### Crystals that contain bromine: formation energy, density, mean nearest-neighbour distance and minimum direct gap

This table holds calculated formation energy, density, mean nearest-neighbour distance and minimum direct gap for 11 crystals that contain bromine. The method is HSE06, the program VASP 6.6.1.

```
crystal            structure  formation energy (eV/atom)  density (g/cm³)  mean nearest-neighbour distance (Å)  minimum direct gap (eV)
BaBr2               fluorite                      −2.517            4.284                               3.3444                     5.94
TlPbBr3     cubic perovskite                      −0.949            5.230                               3.2017                     2.25
TlPbBr3                 Pnma                      −1.034            6.176                               3.1096                     3.70
TlPbBr3               I4/mcm                      −1.005            5.571                               3.0992                     2.68
CaBr2               fluorite                      −2.188            3.639                               3.0942                     5.09
TlPbBr3                 R-3c                      −1.015            5.551                               3.0713                     3.07
CdBr2               fluorite                      −0.746            5.387                               3.0092                     2.37
Cs2Rb2Br2O            I4/mmm                      −1.480            3.484                               2.9709                     1.49
Rb2K2Br2O             I4/mmm                      −1.548            2.966                               2.9100                     2.14
Cs2NiBrCl5              I4mm                      −1.245            3.379                               2.5677                     1.85
Li6Br3N                P-3m1                      −1.192            3.032                               2.3410                     3.11
```

The mean nearest-neighbour distance mostly rises with the density: a higher density tends to mean a larger mean nearest-neighbour distance. Against this tendency, TlPbBr3 (I4/mcm) has a higher density than BaBr2 (5.571 g/cm³ against 4.284 g/cm³) and yet a smaller mean nearest-neighbour distance (3.0992 Å against 3.3444 Å). The mean density is 5.632 g/cm³ among the 4 crystals that contain lead and 3.739 g/cm³ among the rest. The density is highest for TlPbBr3 (Pnma) and lowest for Rb2K2Br2O, at 6.176 g/cm³ and 2.966 g/cm³.